Calculated densities of crystals of space group P3_121

Listed here are the densities of 8 crystals of space group P3_121, as obtained from r2SCAN calculations run in VASP. Unlike the other columns, the mean atomic mass is taken from the formula, not from the calculations.

\begin{tabular}{lrr}
\hline
crystal & mean atomic mass (u) & density (g/cm³) \\
\hline
Be & 9.01 & 1.91 \\
B & 10.81 & 2.82 \\
Ba & 137.33 & 3.75 \\
Y & 88.91 & 4.43 \\
In & 114.82 & 6.97 \\
HgTe & 164.09 & 8.35 \\
Cu & 63.55 & 9.16 \\
W & 183.84 & 19.09 \\
\hline
\end{tabular}

If one sorts the crystals by density, the mean atomic mass mostly increases along with it: a higher density tends to come with a higher mean atomic mass. One exception is Cu. Its density is higher than that of Ba (9.16 g/cm³ against 3.75 g/cm³), and still its mean atomic mass, at 63.55 u, is lower than that of Ba, at 137.33 u.

The volume per atom of Ba is 60.8 Å³, that of Cu only 11.5 Å³. This difference accounts for the lower density of Ba, despite its heavier atoms, because density is the mean atomic mass divided by the volume per atom. The highest density in the table belongs to W, at 19.09 g/cm³. The lowest belongs to Be, at 1.91 g/cm³.